### Status of the mean nearest-neighbour distance and surface energy calculations for films that contain niobium

This report covers 13 films that contain niobium. For each of them I calculated the mean nearest-neighbour distance and surface energy with PET-MAD-S 1.6 in UPET 0.3.1, and the table gives the values.

| crystal | crystal structure | film | mean nearest-neighbour distance (Å) | surface energy (J/m²) |
|---|---|---|---|---|
| Ta3NbC4(010) | C2/m | 6.3 Å | 2.1091 | 3.5 |
| Nb3W(110) | Fm-3m | 4.6 Å | 2.6499 | 2.5 |
| TiTaNb2C4(110) | P4mm | 8.8 Å | 2.1268 | 1.6 |
| NbC(10-10) | NiAs type | 5.4 Å | 2.1577 | 2.7 |
| Ti2NbCN2(10-10) | P-3m1 | 5.3 Å | 1.9799 | 2.9 |
| NbSbF(11-20) | R3m | 6.1 Å | 2.3201 | 0.4 |
| NbVO5(010) | Cm | 3.7 Å | 1.7374 | 0.6 |
| NbGe2(0001) | P6_222 | 11.4 Å | 2.6479 | 1.8 |
| TaNb4N5(001) | I4/m | 6.5 Å | 2.1222 | 1.4 |
| TaNbAsP(010) | Imm2 | 5.1 Å | 2.5169 | 2.7 |
| NbNi3(100) | Pmmn | 4.2 Å | 2.4362 | 2.4 |
| NbP(11-20) | WC type | 10.0 Å | 2.5050 | 2.5 |
| NbW2Si6(100) | C2/m | 16.0 Å | 2.5690 | 2.1 |

I looked for a trend between surface energy and mean nearest-neighbour distance but found none that is clear in these data. Among these results, NbVO5(010) has the smallest mean nearest-neighbour distance (1.7374 Å) and Nb3W(110) the largest mean nearest-neighbour distance (2.6499 Å).